## Band gaps in a set of crystals of space group R-3 that contain tin

Below are 11 crystals of space group R-3 that contain tin. Their band gaps come from PBE calculations carried out in FLEUR. The formula alone fixes the mean atomic mass, so this column is not a calculated result.

| crystal | mean atomic mass (u) | band gap (eV) |
|---|---|---|
| CaSnF6 | 34.10 | 5.41 |
| CaSc2SnO6 | 34.47 | 3.80 |
| MgSnO3 | 38.20 | 2.58 |
| BaSnF6 | 46.25 | 5.58 |
| CaLa2SnO6 | 53.26 | 3.83 |
| CaSnBi2O6 | 67.27 | 2.76 |
| FeCu5Sn6 | 90.49 | 0.00 |
| NiCu5Sn6 | 90.72 | 0.00 |
| CoCu5Sn6 | 90.74 | 0.00 |
| Cu5AgSn6 | 94.82 | 0.00 |
| SnSb7 | 121.38 | 0.00 |

Of the crystals listed, 4 contain copper. Their mean band gap is 0.00 eV, compared with 3.42 eV for the others. Crystals with a larger band gap mostly have a lower mean atomic mass. BaSnF6 and CaSc2SnO6 go against this tendency: BaSnF6 has the larger band gap (5.58 eV against 3.80 eV), yet its mean atomic mass, 46.25 u, is higher than that of CaSc2SnO6, 34.47 u.